## Values of mean nearest-neighbour distance and surface energy for films that contain vanadium

Below are 14 films that contain vanadium. Their mean nearest-neighbour distance and surface energy come from calculations with PET-OMat-S, run in UPET 0.3.1.

| crystal | crystal structure | film | mean nearest-neighbour distance (Å) | surface energy (J/m²) |
|---|---|---|---|---|
| VSb2(101) | I4/mcm | 10.5 Å | 2.69 | 0.657 |
| VAl3(100) | I4/mmm | 5.7 Å | 2.66 | 1.841 |
| VReSi4(100) | C2/m | 7.7 Å | 2.52 | 2.238 |
| Ti2VSi3(010) | Amm2 | 3.7 Å | 2.51 | 2.018 |
| VMoAs2(10-10) | P-3m1 | 8.6 Å | 2.46 | 1.122 |
| VMn(110) | CsCl type | 10.1 Å | 2.45 | 2.953 |
| VCo3(100) | I4/mmm | 5.2 Å | 2.44 | 2.852 |
| TiVFe2(110) | P4/mmm | 6.1 Å | 2.43 | 2.366 |
| VCoSi(110) | half-Heusler | 7.7 Å | 2.28 | 2.512 |
| V3B2(100) | P4/mbm | 11.4 Å | 2.05 | 3.763 |
| Zr3VO8(001) | Immm | 3.4 Å | 1.98 | 1.558 |
| TiVC2(10-10) | R-3m | 5.2 Å | 1.94 | 3.437 |
| HfVO4(100) | Cmmm | 13.1 Å | 1.92 | 0.686 |
| TiVO4(010) | Cmmm | 13.1 Å | 1.89 | 0.423 |

Knowing the surface energy of a crystal here tells us little about its mean nearest-neighbour distance. The two are not clearly related. For the surface energy, the two ends of the range are V3B2(100) and TiVO4(010). V3B2(100) sits at the top with 3.763 J/m², and TiVO4(010) sits at the bottom with 0.423 J/m². It helps to look at a subset. Among the crystals, 3 contain oxygen. Their mean surface energy is 0.889 J/m², against 2.342 J/m² for the remaining ones.